Below are 10 films with (100) faces. For each one, Quantum ESPRESSO calculations at the PBE+D3(BJ) level give the band gap and ionisation energy shown. You start from structures that were already relaxed with PBEsol.

| crystal | crystal structure | film | band gap (eV) | ionisation energy (eV) |
|---|---|---|---|---|
| GaInP2(100) | Pmn2_1 | 6.0 Å | 0.7 | 5.334 |
| In3As2N(100) | Imm2 | 8.0 Å | 0.8 | 5.049 |
| InBAsP(100) | Pmn2_1 | 7.4 Å | 1.1 | 5.175 |
| Cd2HgSe2S(100) | Imm2 | 6.4 Å | 1.2 | 5.505 |
| Al3AsP2(100) | Imm2 | 7.8 Å | 1.3 | 5.627 |
| MgCd2Se3(100) | I-4m2 | 10.7 Å | 1.6 | 5.794 |
| GeO2(100) | rutile | 13.3 Å | 2.1 | 8.291 |
| BaSrO4(100) | Pmn2_1 | 10.1 Å | 2.4 | 3.388 |
| Cs3I2Br(100) | Cmmm | 12.6 Å | 3.4 | 4.784 |
| SiGeO4(100) | P2_1 | 4.4 Å | 4.3 | 8.344 |

The ionisation energy is highest for SiGeO4(100), at 8.344 eV, and lowest for BaSrO4(100), at 3.388 eV. In this table the ionisation energy does not follow the band gap in any clear way.